I calculated the transverse speed of sound, Young's modulus, density and mean nearest-neighbour distance of 13 crystals that contain manganese with PBEsol, using the unnamed code, and the table lists the results.

| crystal | transverse speed of sound (km/s) | Young's modulus (GPa) | density (g/cm³) | mean nearest-neighbour distance (Å) |
|---|---|---|---|---|
| VMnB2 (Amm2) | 5.6 | 483.60 | 6.3 | 1.975 |
| MgMnC2O6 (R-3) | 4.0 | 139.32 | 3.4 | 1.459 |
| Sr2MnInO5F (Pmmm) | 3.5 | 183.69 | 5.8 | 2.077 |
| TiMnRhGe (F-43m) | 3.5 | 280.56 | 9.0 | 2.559 |
| Ti3TaMn4 (Fmmm) | 3.2 | 239.14 | 8.7 | 2.560 |
| MnCo5Pd2 (I4/mmm) | 3.2 | 257.02 | 9.8 | 2.550 |
| MnNiF6 (R-3) | 3.1 | 86.32 | 4.1 | 1.839 |
| MnCo2 (cubic Laves) | 2.9 | 189.01 | 8.2 | 2.443 |
| Mn3As (Pm-3n) | 2.4 | 141.52 | 8.9 | 2.306 |
| Sr2MnPbO6 (P-3m1) | 2.2 | 77.13 | 6.0 | 2.053 |
| MnTe (Cmc2_1) | 1.3 | 24.86 | 5.2 | 2.654 |
| KMnAgCl6 (P312) | 1.3 | 12.85 | 2.8 | 2.405 |
| Mn2FeAs6C6 (P-31m) | 1.2 | 15.18 | 3.9 | 1.860 |

No crystal here exceeds the Young's modulus of VMnB2, which is 483.60 GPa, and none falls below that of KMnAgCl6, which is 12.85 GPa. On the whole, the Young's modulus is higher where the transverse speed of sound is higher. Compare MgMnC2O6 and Ti3TaMn4. Although the transverse speed of sound of MgMnC2O6 (4.0 km/s) is higher than that of Ti3TaMn4 (3.2 km/s), the Young's modulus of MgMnC2O6 (139.32 GPa) is lower than that of Ti3TaMn4 (239.14 GPa). Likewise, Sr2MnInO5F runs against the tendency when set beside MnCo5Pd2: its transverse speed of sound is higher (3.5 km/s against 3.2 km/s), while its Young's modulus is lower (183.69 GPa against 257.02 GPa).